### Computed elastic constant C12, Young's modulus and elastic constant C44 for crystals that contain lead

The table collects the calculated elastic constant C12, Young's modulus and elastic constant C44 of 9 crystals that contain lead, obtained with PBE+U as implemented in the unnamed code. It should be kept in mind that the mean atomic mass follows from the formula and is not a calculated result.

```
crystal,C12 (GPa),mean atomic mass (u),Young's modulus (GPa),C44 (GPa)
PbZrO3 (cubic perovskite),87.7,69,199.5,64.33
PbTiO3 (cubic perovskite),117.9,61,232.4,98.45
HfPbO3 (cubic perovskite),86.9,87,216.2,69.83
SnPbO3 (cubic perovskite),88.9,75,203.2,76.53
La2HfPbO6 (R-3),95.9,76,113.0,37.79
Ba2TiPbO6 (P4/mmm),75.6,63,198.8,79.59
La2ZrPbO6 (R-3),94.5,67,111.2,37.02
La2TiPbO6 (R-3),93.3,63,109.1,32.85
La2SnPbO6 (R-3),90.2,70,104.0,32.84
```

The Young's modulus is highest for PbTiO3 (232.4 GPa) and lowest for La2SnPbO6 (104.0 GPa). In most cases, the Young's modulus is higher where the elastic constant C44 is higher.

Counter to the trend, Ba2TiPbO6 shows a Young's modulus of 198.8 GPa, which is lower than the 216.2 GPa found for HfPbO3, even though Ba2TiPbO6 has the higher elastic constant C44 (79.59 GPa against 69.83 GPa). The 4 crystals that contain lanthanum have a mean Young's modulus of 109.3 GPa, compared with 210.0 GPa for the remaining crystals. Along the series La2TiPbO6 109.1 GPa, La2ZrPbO6 111.2 GPa, La2HfPbO6 113.0 GPa, in which one element is replaced by the next member of its group, the Young's modulus rises at each step.